The table lists the distance to the site's neighbours and change in volume per atom of 19 point defects in crystals that contain sulfur, as calculated with r2SCAN+rVV10 in VASP 6.6.1.

| crystal | crystal structure | defect | mean distance to neighbours (Å) | change in volume (%) |
|---|---|---|---|---|
| PtTeS | P3m1 | 25% Sb | 2.6784 | 5.60 |
| ZrMoS4 | P-6m2 | 6.25% As | 2.7266 | 0.06 |
| Ge4Se3S | Pm | 6.25% Al | 2.4621 | −0.96 |
| NbWTe2S2 | P-6m2 | 12.5% P | 2.4561 | −0.49 |
| TiMoSe2S2 | P3m1 | As-doped, cell of 24 atoms | 2.5347 | −0.03 |
| CrMoSe2S2 | P3m1 | 12.5% P | 2.3971 | −2.32 |
| GeS | Pnma | Sn-doped, cell of 32 atoms | 2.6322 | 1.10 |
| Pt4Se7S | Pm | 7.14% As | 2.5073 | −3.10 |
| HfSn2SeS5 | P3m1 | 20% Sb | 3.0277 | 4.53 |
| PtS2 | CdI2 type | 5.56% Sb | 2.6172 | −1.66 |
| TiSnS4 | C2/m | 25% Ga | 2.4730 | −1.99 |
| W4Te3Se2S3 | Pm | 25% Sb | 2.8327 | 2.70 |
| MoSeS | P3m1 | 25% Br | 2.6951 | 0.98 |
| Ge2Sn2Se3S | Pm | 16.7% As | 2.8010 | −1.97 |
| PtSeS | P3m1 | 25% N | 2.2339 | −7.56 |
| SnS2 | P6_3mc | 25% Cl | 2.8101 | 4.63 |
| NbWTe3S | P3m1 | As-doped, cell of 24 atoms | 2.5468 | −1.39 |
| Bi2S2O | P4/nmm | 25% Sb | 2.2673 | −2.14 |
| MnCr2S4 | spinel | In-doped, cell of 28 atoms | 2.4495 | 1.70 |

Where the change in volume per atom is larger, the distance to the site's neighbours is, as a rule, larger too. An exception is formed by In-doped MnCr2S4 and Ge2Sn2Se3S with 16.7% As: the change in volume per atom of In-doped MnCr2S4 (1.70 %) is larger than that of Ge2Sn2Se3S with 16.7% As (−1.97 %), yet its distance to the site's neighbours (2.4495 Å) is smaller than that of Ge2Sn2Se3S with 16.7% As (2.8010 Å). The largest distance to the site's neighbours in the table is found for HfSn2SeS5 with 20% Sb (3.0277 Å), the smallest for PtSeS with 25% N (2.2339 Å).